## Calculated effective electron masses of crystals that contain silicon

In this round I calculated effective electron masses for 6 crystals that contain silicon using CP2K with revPBE+D3(BJ), and I list the values here. For the structures I used geometries previously relaxed with PBE. The mean atomic mass in the table is not a calculated result. It follows directly from the formula of each crystal.

| crystal | structure | electron mass (mₑ) | mean atomic mass (u) |
|---|---|---|---|
| Si2GeSn3N8 | Pm | 0.24 | 42.64 |
| SnSiO4 | C222_1 | 0.61 | 35.13 |
| Si3P4 | P6_3 | 0.52 | 29.74 |
| Si4SnC5 | R3m | 0.38 | 29.11 |
| SiGeCO6 | P2 | 0.69 | 23.19 |
| SiO2 | C2 | 1.78 | 20.03 |

I see a general tendency for a larger effective electron mass to go with a lower mean atomic mass. The trend does not hold for SnSiO4 and Si4SnC5. Although the effective electron mass of SnSiO4 is larger (0.61 mₑ compared with 0.38 mₑ), its mean atomic mass of 35.13 u is higher than the 29.11 u of Si4SnC5. Averaged over the 3 crystals that contain oxygen, the effective electron mass is 1.03 mₑ. For the rest it is 0.38 mₑ.